The table below lists the band gap, elastic constant C44, elastic constant C11 and elastic constant C12 of 13 crystals of space group P31m, all calculated with PBEsol in VASP 6.6.1.

| crystal | band gap (eV) | C44 (GPa) | C11 (GPa) | C12 (GPa) |
|---|---|---|---|---|
| Al5GaP2N4 | 0.92 | 64.01 | 245.4 | 93 |
| Y3Al2InN6 | 1.19 | 44.28 | 200.8 | 99 |
| Mg3Zn2CdO6 | 1.26 | 37.54 | 180.6 | 107 |
| Al5InP6 | 1.75 | 34.07 | 144.5 | 59 |
| Ga5InAs6 | 0.19 | 31.51 | 123.8 | 45 |
| Be5CdTe6 | 1.92 | 27.16 | 103.7 | 37 |
| Zn6TeS5 | 1.71 | 26.05 | 115.7 | 54 |
| MgZn2Cd3O6 | 0.27 | 19.62 | 144.2 | 94 |
| Cd6TeS5 | 0.88 | 14.30 | 79.9 | 48 |
| Mg3TeS2 | 2.19 | 13.99 | 71.4 | 41 |
| Cd6TeSe3S2 | 0.72 | 13.19 | 74.5 | 45 |
| Hg6TeS5 | 0.00 | 12.44 | 76.1 | 48 |
| Rb3As5O9 | 2.96 | 0.75 | 30.4 | 9 |

The elastic constant C44 and the elastic constant C11 broadly rise together. Where the elastic constant C44 is higher, the elastic constant C11 is usually higher too. The trend does not hold for every pair. For Be5CdTe6 the elastic constant C44 is 27.16 GPa, higher than the 19.62 GPa of MgZn2Cd3O6, but the elastic constant C11 of Be5CdTe6 is 103.7 GPa, which is lower than the 144.2 GPa found for MgZn2Cd3O6. For Zn6TeS5 26.05 GPa, Cd6TeS5 14.30 GPa, Hg6TeS5 12.44 GPa, each step down the group of the varying element lowers the elastic constant C44. The elastic constant C44 ranges from 0.75 GPa for Rb3As5O9 to 64.01 GPa for Al5GaP2N4. The 3 crystals that contain aluminium have a mean elastic constant C44 of 47.45 GPa, while the mean for the remaining crystals is 19.66 GPa. It is well established that PBEsol usually gives band gaps smaller than those measured.